# Results for crystals that contain tellurium, density, formation energy and mean nearest-neighbour distance

With r2SCAN+SOC in the unnamed plane-wave code, the density, formation energy and mean nearest-neighbour distance were calculated for 16 crystals that contain tellurium. The results are listed in the table. The column of mean atomic mass comes from the formula, not from the calculations.

```
crystal             density (g/cm³)  formation energy (eV/atom)  mean nearest-neighbour distance (Å)  mean atomic mass (u)
Na3VTe4 (P-43m)                2.44                     -0.6803                               2.7365                    79
Mg6Te5Se (C2/m)                4.71                     -1.0439                               2.8664                    72
Ca2ZnTe3 (P6_322)              4.87                     -1.2363                               3.0951                    88
YCuTe2 (I-42d)                 5.10                     -0.8384                               2.7104                   102
Zn6Te3Se2S (P31m)              5.33                     -0.6739                               2.4556                    80
Cd6Te3SeS2 (P31m)              5.41                     -0.6400                               2.6387                   100
VAg3Te4 (P-43m)                5.59                     -0.1987                               2.6555                   111
CdAg2SiTe4 (I-42m)             5.69                     -0.2132                               2.6441                   108
Li2HgPbTe4 (I-42m)             5.74                     -0.5173                               2.7668                   117
CdCu2SnTe4 (Aem2)              5.92                     -0.2115                               2.6230                   109
Cu2SnTe3 (Imm2)                6.05                     -0.1676                               2.6112                   105
Sn6Te5Se (C2/m)                6.29                     -0.2667                               3.1024                   119
MgZn5Te6 (P-31m)               6.38                     -0.3235                               2.8805                    93
HgGeTeS (P4/mmm)               7.37                      0.0104                               2.8542                   108
HgPb2Te2Se (P-3m1)             8.57                     -0.3208                               3.0785                   158
PtGeTeSe (P4/mmm)              9.23                     -0.0645                               2.7622                   119
```

Crystals with a higher formation energy mostly have a higher density as well. This is a tendency, not a strict rule. Against this tendency, the density of VAg3Te4 (5.59 g/cm³) is lower than that of MgZn5Te6 (6.38 g/cm³), although VAg3Te4 has a higher formation energy (-0.1987 eV/atom against -0.3235 eV/atom). Averaged over the 3 crystals that contain mercury, the density is 7.23 g/cm³. Averaged over the others, it is 5.62 g/cm³.